For 11 crystals of space group P4mm, the band gaps were calculated with PBE0@PBE using GPAW 26.7.0, and the results are collected in the table. All structures used here had first been relaxed with PBE. No calculation was needed for the mean atomic mass, which followed from the formula.

| crystal | mean atomic mass (u) | band gap (eV) |
|---|---|---|
| Na2TaNbO6 | 41.6 | 4.29 |
| K2Ca2AsP | 44.0 | 2.76 |
| K2TaNbO6 | 44.8 | 4.15 |
| SrZrO3 | 45.4 | 5.95 |
| WMoO6 | 47.0 | 2.37 |
| Y2BrClO2 | 54.2 | 6.88 |
| LiAg3Br2Cl2 | 70.2 | 2.89 |
| K2Ca2BiAs | 73.7 | 2.09 |
| HfSnPb2O6 | 80.8 | 4.25 |
| ZrPbSeO2 | 81.9 | 3.74 |
| InTlBrCl | 108.6 | 3.02 |

Within this set, knowing the mean atomic mass of a crystal said little about its band gap. Splitting the table gave a mean band gap of 4.52 eV for the 7 crystals that contain oxygen and of 2.69 eV for the rest. The largest band gap in the table was found for Y2BrClO2 (6.88 eV), the smallest band gap for K2Ca2BiAs (2.09 eV).